In a series of GPAW calculations with PBEsol, the mean nearest-neighbour distance, ionisation energy and band gap were determined for 14 films that contain silicon, and the table summarizes the outcome.

```
crystal         crystal structure                              film  mean nearest-neighbour distance (Å)  ionisation energy (eV)  band gap (eV)
Y2Si2O7(010)               P2_1/c                            10.8 Å                                1.740                     6.5            4.2
SiPbC2(11-20)                P3m1                             6.8 Å                                1.974                     5.0            0.3
TiSiO4(010)                  Cmmm                            15.7 Å                                1.824                     7.5            0.9
SiGe2C(11-20)                P3m1                             8.8 Å                                2.076                     4.5            0.0
Si3GeC2(100)                 Imm2                             6.2 Å                                1.932                     5.2            0.4
SnGeSiC(11-20)               P3m1                             7.4 Å                                2.050                     4.6            0.3
Si7C(11-20)                  P3m1                             9.1 Å                                2.156                     4.9            0.4
Ca4SiGe(101)               P4/mmm                            16.4 Å                                3.074                     2.9            0.6
Ge2SiN4(010)               P2_1/m                             4.6 Å                                1.745                     6.1            0.5
SnSiO4(110)                C222_1                            10.2 Å                                1.704                     8.4            2.5
ZnSiO3(11-20)                 R3m                             9.4 Å                                1.753                     6.7            2.6
Si2Ge3C(100)                 Imm2                             3.6 Å                                2.108                     4.6            0.2
HfSiC2(11-20)                 R3m                             9.9 Å                                1.930                     3.8            0.8
Si4F(111)                       –  13 Å, H-capped, F at the surface                                2.060                     6.6            0.7
```

The mean nearest-neighbour distance and the ionisation energy broadly move in opposite directions, so that crystals whose mean nearest-neighbour distance is larger usually have a lower ionisation energy. Not all crystals follow the trend, as Si7C(11-20) and HfSiC2(11-20) show. The mean nearest-neighbour distance is larger for Si7C(11-20) (2.156 Å versus 1.930 Å), but the ionisation energy of Si7C(11-20), 4.9 eV, is higher than that of HfSiC2(11-20), 3.8 eV. The same kind of deviation also occurs for TiSiO4(010) relative to Y2Si2O7(010), where a larger mean nearest-neighbour distance (1.824 Å versus 1.740 Å) is accompanied by an ionisation energy that is higher (7.5 eV versus 6.5 eV). The calculated ionisation energy reaches its largest value for SnSiO4(110), namely 8.4 eV, and its smallest for Ca4SiGe(101), namely 2.9 eV. Splitting the table into the 4 crystals that contain oxygen and the rest, we obtain mean ionisation energy values of 7.3 eV and 4.8 eV, respectively.